# Comparing maximum zone-centre phonon frequency without LO shift, mean nearest-neighbour distance and minimum optical phonon frequency across crystals that contain nitrogen

The maximum zone-centre phonon frequency without LO shift, mean nearest-neighbour distance and minimum optical phonon frequency shown below were not measured but calculated, with PET-OMAD-S in UPET 0.3.1, for 9 crystals that contain nitrogen.

| crystal | structure | max. phonon at Γ, no LO shift (cm⁻¹) | mean nearest-neighbour distance (Å) | min. optical phonon at Γ (cm⁻¹) |
|---|---|---|---|---|
| AlGa4P4N | R3m | 577.1 | 2.223 | 56 |
| AlTlPN | Pmc2_1 | 739.1 | 2.112 | 49 |
| NaCSN | R3m | 2048.6 | 1.642 | 70 |
| Al4SbP2N | P-4m2 | 489.7 | 2.255 | 67 |
| Si5PbN8 | Pm | 988.8 | 1.766 | 72 |
| Zr2Hf2N3 | R3m | 588.6 | 2.245 | 74 |
| GaInB2N4 | I-4 | 845.0 | 1.713 | 193 |
| Mg3VN3 | Cmcm | 840.8 | 1.951 | 56 |
| Ti3Mo5CN7 | Cm | 714.6 | 2.130 | -109 |

- Of all the crystals listed, Al4SbP2N has the largest mean nearest-neighbour distance (2.255 Å) and NaCSN the smallest (1.642 Å).
- In most cases, the crystal with the larger mean nearest-neighbour distance of a pair is also the one whose maximum zone-centre phonon frequency without LO shift is lower, so one property tends to fall as the other rises.
- We should not expect the rule to hold for every pair. For Si5PbN8 and GaInB2N4, the mean nearest-neighbour distance values are 1.766 Å and 1.713 Å, so Si5PbN8 has the larger one, but the maximum zone-centre phonon frequency without LO shift values are 988.8 cm⁻¹ and 845.0 cm⁻¹, and the maximum zone-centre phonon frequency without LO shift of Si5PbN8 is higher.

Before moving on, check the sign of every phonon frequency in the table. A negative entry is the usual way of writing an imaginary frequency, and such a frequency means the structure is not stable in this form.